For 8 point defects in crystals that contain copper, the distance to the site's neighbours, density of states near the Fermi level, change in volume per atom and maximum atomic spin moment were calculated with r2SCAN, using the unnamed plane-wave code. The values are given in the table below.

```
crystal,crystal structure,defect,mean distance to neighbours (Å),DOS within 0.4 eV of the Fermi level (states/eV per atom),change in volume (%),max. spin moment of an atom (μB)
CuRh2Si,Heusler,"Mn-doped, cell of 32 atoms",2.543,0.4,0.664,3.930
Cu3Sn,P6_3/mmc,8.33% Mn,2.728,0.3,1.523,3.839
Cu3Pt,Cu3Au type,"Fe-doped, cell of 32 atoms",2.571,0.4,-0.603,3.272
NbCuPd6,P4/mmm,"Co-doped, cell of 32 atoms",2.752,0.7,0.129,2.358
Cu,fcc,6.25% V,2.568,0.4,2.336,2.097
CuPd,CsCl type,"Co-doped, cell of 32 atoms",2.534,0.8,-0.621,2.059
Cu4O3,I4_1/amd,"Cl-doped, cell of 28 atoms",2.158,0.3,5.889,0.612
Al2CuO4,spinel,"Si-doped, cell of 28 atoms",1.803,0.2,0.318,0.573
```

As a rule, the crystals with the larger distance to the site's neighbours are also those with the larger maximum atomic spin moment. This does not hold for Co-doped NbCuPd6 and Mn-doped CuRh2Si. The distance to the site's neighbours of Co-doped NbCuPd6 is larger (2.752 Å against 2.543 Å), but its maximum atomic spin moment is smaller (2.358 μB against 3.930 μB). The maximum atomic spin moment ranges from 0.573 μB for Si-doped Al2CuO4 to 3.930 μB for Mn-doped CuRh2Si.